Mean nearest-neighbour distance and density of states near the Fermi level of crystals that contain titanium

The following table gives mean nearest-neighbour distance and density of states near the Fermi level for 11 crystals that contain titanium, as calculated by the unnamed code at the PBE+D3(BJ) level. The column for mean atomic mass is computed from the formula alone.

| crystal | mean nearest-neighbour distance (Å) | DOS within 0.2 eV of the Fermi level (states/eV per atom) | mean atomic mass (u) |
|---|---|---|---|
| TiGePTe2 (R3m) | 2.6500 | 0.441 | 81 |
| ZrTiTe2N (R3m) | 2.4743 | 0.400 | 82 |
| TiPdMoS6 (Cm) | 2.3784 | 0.205 | 49 |
| TiSnS4 (P2/m) | 2.4669 | 0.161 | 49 |
| TiWSnSe6 (Cm) | 2.5686 | 0.422 | 92 |
| TiSeS (C2/m) | 2.4520 | 0.218 | 53 |
| TiReS4 (P-6m2) | 2.4033 | 0.625 | 60 |
| Ti3Te2S4 (P-3m1) | 2.5275 | 0.412 | 59 |
| Ti3Te2Se4 (P-3m1) | 2.6119 | 0.396 | 79 |
| ZrTiSe4 (P2/m) | 2.5850 | 0.212 | 76 |
| Ti3SeS5 (P3m1) | 2.4223 | 0.206 | 43 |

- Of all entries, TiGePTe2 has the largest mean nearest-neighbour distance, at 2.6500 Å, and TiPdMoS6 the smallest, at 2.3784 Å.
- The data show a general tendency for mean atomic mass to increase as mean nearest-neighbour distance increases.
- The tendency does not hold for TiSnS4 compared with TiReS4. Although TiSnS4 has the larger mean nearest-neighbour distance (2.4669 Å, against 2.4033 Å for TiReS4), its mean atomic mass of 49 u is lower than the 60 u of TiReS4.
- Another case: ZrTiSe4 has a larger mean nearest-neighbour distance than ZrTiTe2N (2.5850 Å vs. 2.4743 Å), while the mean atomic mass of ZrTiSe4 (76 u) is lower than that of ZrTiTe2N (82 u).
- For ZrTiTe2N and TiSnS4, mean nearest-neighbour distance is nearly the same, 2.4743 Å and 2.4669 Å. Mean atomic mass, at 82 u and 49 u, is clearly different.